Table of minimum direct gap, density and mean nearest-neighbour distance for crystals that contain germanium

I used SIESTA with vdW-DF-cx to calculate the minimum direct gap, density and mean nearest-neighbour distance for 14 crystals that contain germanium. The table gives the values I obtained. The mean atomic mass follows from the formula of each crystal and was not obtained from the calculations.

| crystal | structure | minimum direct gap (eV) | density (g/cm³) | mean atomic mass (u) | mean nearest-neighbour distance (Å) |
|---|---|---|---|---|---|
| SiGeO4 | P2_1/c | 2.429 | 5.16 | 27.5 | 1.80 |
| GeSnTe2 | Cm | 0.403 | 6.20 | 111.6 | 2.95 |
| GeSnO4 | Pmn2_1 | 0.336 | 6.31 | 42.6 | 1.96 |
| SiGe | P-6m2 | 0.512 | 3.81 | 50.4 | 2.40 |
| GeSnS4 | P-3m1 | 1.017 | 4.22 | 53.3 | 2.53 |
| MgAl2GeN4 | I-4 | 2.893 | 3.79 | 25.9 | 1.92 |
| GeSb2Te3Se | R3m | 0.438 | 6.14 | 111.1 | 2.96 |
| In2Ge2O7 | C2/m | 1.695 | 5.54 | 44.3 | 1.85 |
| Ge2PbTe3 | Immm | 0.547 | 6.93 | 122.5 | 3.01 |
| Ge6Te3Se2S | C2/m | 0.304 | 5.72 | 84.0 | 2.84 |
| NbRhGe | half-Heusler | 0.989 | 8.49 | 89.5 | 2.57 |
| Ge2SeS | P2_1/m | 1.072 | 4.76 | 64.1 | 2.53 |
| GeC2O6 | C2 | 4.403 | 3.96 | 21.4 | 1.44 |
| GeSiC2 | P-6m2 | 1.380 | 3.45 | 31.2 | 1.84 |

As far as I can see, the density tends to be higher where the mean atomic mass is higher, with some exceptions. An example that breaks the pattern is SiGe compared with SiGeO4. Its mean atomic mass (50.4 u) is higher than that of SiGeO4 (27.5 u), and still its density (3.81 g/cm³) is lower than the 5.16 g/cm³ of SiGeO4. Density is the mean atomic mass divided by the volume per atom. For SiGe the volume per atom is 21.932 Å³, and for SiGeO4 it is 8.835 Å³. This is why SiGe is less dense than SiGeO4, even though its atoms are heavier. Of all the crystals in the table, NbRhGe has the highest density (8.49 g/cm³) and GeSiC2 the lowest (3.45 g/cm³).